Calculated maximum atomic spin moment and volume per atom for crystals that contain nickel

Below are the calculated maximum atomic spin moment and volume per atom of 18 crystals that contain nickel. The calculations used AM05 as implemented in VASP.

| crystal | structure | max. spin moment of an atom (μB) | volume per atom (Å³) |
|---|---|---|---|
| FeNiSb | half-Heusler | 2.869 | 15.88 |
| CoNiS2 | R-3m | 0.543 | 14.61 |
| NiMoSi | half-Heusler | 0.892 | 14.07 |
| YNi3 | Cu3Au type | 0.194 | 13.64 |
| VNi2Sb | Heusler | 1.351 | 13.31 |
| MnNi2Sb | Heusler | 3.468 | 13.24 |
| VNiSi | half-Heusler | 0.720 | 13.23 |
| Fe3CoNiPt | P4mm | 2.742 | 11.73 |
| CoNiCu3Pt | P4mm | 1.677 | 11.72 |
| CoNi2Pd | F-43m | 1.942 | 11.66 |
| Ni3Pt | Cu3Au type | 0.666 | 11.60 |
| GaNi3 | Cu3Au type | 0.263 | 10.95 |
| Fe3Co2Ni | P4/mmm | 2.686 | 10.93 |
| MnCoNi2 | F-43m | 2.918 | 10.88 |
| NiCu | CsCl type | 0.220 | 10.82 |
| MnNi3 | Cu3Au type | 3.026 | 10.72 |
| CoNi2Cu | F-43m | 1.636 | 10.65 |
| FeCoNi2 | R-3m | 2.370 | 10.53 |

No clear connection between volume per atom and maximum atomic spin moment can be seen among these crystals. Among these crystals, MnNi2Sb has the largest maximum atomic spin moment, 3.468 μB, and YNi3 has the smallest, 0.194 μB. Averaged over the 3 crystals that contain manganese, the maximum atomic spin moment is 3.137 μB, while the remaining crystals average 1.385 μB.